Calculated volume per atom and density for crystals that contain sodium

For 14 crystals that contain sodium, we calculated the volume per atom and density with PBE in VASP, and the results are collected below. No calculation is needed for the mean atomic mass, which is fixed by the chemical formula.

```json
[
  {"crystal": "Na4N", "structure": "Im-3m", "volume per atom (Å³)": 22.08, "mean atomic mass (u)": 21.2, "density (g/cm³)": 1.6},
  {"crystal": "Na3SF", "structure": "Pm-3m", "volume per atom (Å³)": 17.66, "mean atomic mass (u)": 24.0, "density (g/cm³)": 2.3},
  {"crystal": "NaS3", "structure": "Cu3Au type", "volume per atom (Å³)": 17.66, "mean atomic mass (u)": 29.8, "density (g/cm³)": 2.8},
  {"crystal": "Na3VS", "structure": "Pm-3m", "volume per atom (Å³)": 34.89, "mean atomic mass (u)": 30.4, "density (g/cm³)": 1.4},
  {"crystal": "NaAs3H4", "structure": "R-3m", "volume per atom (Å³)": 14.12, "mean atomic mass (u)": 31.5, "density (g/cm³)": 3.7},
  {"crystal": "NaSc", "structure": "P2_13", "volume per atom (Å³)": 28.51, "mean atomic mass (u)": 34.0, "density (g/cm³)": 2.0},
  {"crystal": "NaLaMnMoO6", "structure": "P1", "volume per atom (Å³)": 14.87, "mean atomic mass (u)": 40.9, "density (g/cm³)": 4.6},
  {"crystal": "NaYC", "structure": "P4/mmm", "volume per atom (Å³)": 23.54, "mean atomic mass (u)": 41.3, "density (g/cm³)": 2.9},
  {"crystal": "Na6Bi", "structure": "P-3m1", "volume per atom (Å³)": 34.94, "mean atomic mass (u)": 49.6, "density (g/cm³)": 2.4},
  {"crystal": "NaYbF3", "structure": "cubic perovskite", "volume per atom (Å³)": 13.97, "mean atomic mass (u)": 50.6, "density (g/cm³)": 6.0},
  {"crystal": "CsNaP2", "structure": "P4/mmm", "volume per atom (Å³)": 28.99, "mean atomic mass (u)": 54.5, "density (g/cm³)": 3.1},
  {"crystal": "BaNaF", "structure": "P6_3/mmc", "volume per atom (Å³)": 27.22, "mean atomic mass (u)": 59.8, "density (g/cm³)": 3.6},
  {"crystal": "NaY3", "structure": "I4/mmm", "volume per atom (Å³)": 32.48, "mean atomic mass (u)": 72.4, "density (g/cm³)": 3.7},
  {"crystal": "NaTaO", "structure": "Cmmm", "volume per atom (Å³)": 14.55, "mean atomic mass (u)": 73.3, "density (g/cm³)": 8.4}
]
```

Of all the entries, NaTaO comes out with the highest density (8.4 g/cm³) and Na3VS with the lowest density (1.4 g/cm³). On the whole, crystals with a higher density also have a higher mean atomic mass, though the trend is not strict. Comparing NaAs3H4 and Na6Bi shows an exception. The density is higher for NaAs3H4 (3.7 g/cm³) than for Na6Bi (2.4 g/cm³). The mean atomic mass, however, is lower for NaAs3H4 (31.5 u) than for Na6Bi (49.6 u). Density is mean atomic mass over volume per atom, so the larger volume per atom of Na6Bi (34.94 Å³, compared with 14.12 Å³ for NaAs3H4) outweighs its heavier atoms and makes it the less dense crystal. Another counter-example: although NaLaMnMoO6 has a higher density than CsNaP2 (4.6 g/cm³ and 3.1 g/cm³ respectively), its mean atomic mass is lower, at 40.9 u compared with 54.5 u. Although the atoms of CsNaP2 are heavier, it is the less dense of the two because they take up more room (28.99 Å³ per atom against 14.87 Å³ for NaLaMnMoO6). Because PBE generally overestimates volumes a little, the densities it gives are slightly too low.